**Table of volume per atom, band gap and density for crystals that contain magnesium**

VASP was used with PBEsol to calculate the volume per atom, band gap and density of 14 crystals that contain magnesium. The table gives the results. The mean atomic mass was worked out from the formula. The calculations did not produce it.

\begin{tabular}{lrrrr}
\hline
crystal & volume per atom (Å³) & band gap (eV) & mean atomic mass (u) & density (g/cm³) \\
\hline
Sr2MgReO6 (I4/m) & 12.204 & 0.00 & 48 & 6.555 \\
MgNi2O4 (I4\_1/a) & 9.835 & 0.00 & 29 & 4.962 \\
Mg3Ir (P6\_3/mmc) & 18.303 & 0.00 & 66 & 6.014 \\
Mg3CdCu8 (P-4m2) & 13.958 & 0.00 & 58 & 6.877 \\
MgHg2O3 (P3m1) & 15.327 & 0.00 & 79 & 8.550 \\
Na4MgZn3As4 (I-42m) & 20.571 & 0.48 & 51 & 4.117 \\
MgZnCdO3 (C2/m) & 10.814 & 0.91 & 42 & 6.401 \\
Mg2SiGeAs4 (I-4) & 24.008 & 1.08 & 56 & 3.882 \\
Mg4CdTe5 (R3m) & 33.565 & 1.64 & 85 & 4.193 \\
MgH2 (Pnma) & 8.088 & 1.72 & 9 & 1.801 \\
Ca2Mg2CdO5 (Immm) & 11.818 & 2.12 & 32 & 4.513 \\
CaMg2Se3 (P-3m1) & 21.860 & 2.24 & 54 & 4.122 \\
Rb2MgC2O6 (R-3m) & 13.032 & 4.15 & 29 & 3.652 \\
MgF2 (P4\_2/mnm) & 10.894 & 6.92 & 21 & 3.166 \\
\hline
\end{tabular}

The band gap tends to fall as the density rises. It is mostly smaller where the density is higher. Ca2Mg2CdO5 is an exception. Its density is higher than that of Na4MgZn3As4, 4.513 g/cm³ against 4.117 g/cm³. Yet its band gap is larger, 2.12 eV against 0.48 eV. Another counterexample is MgZnCdO3 compared with MgNi2O4. MgZnCdO3 has the higher density (6.401 g/cm³ vs. 4.962 g/cm³). Its band gap is larger (0.91 eV vs. 0.00 eV). For MgHg2O3, the density is 8.550 g/cm³. No other crystal here reaches that. At the other end stands MgH2, with 1.801 g/cm³.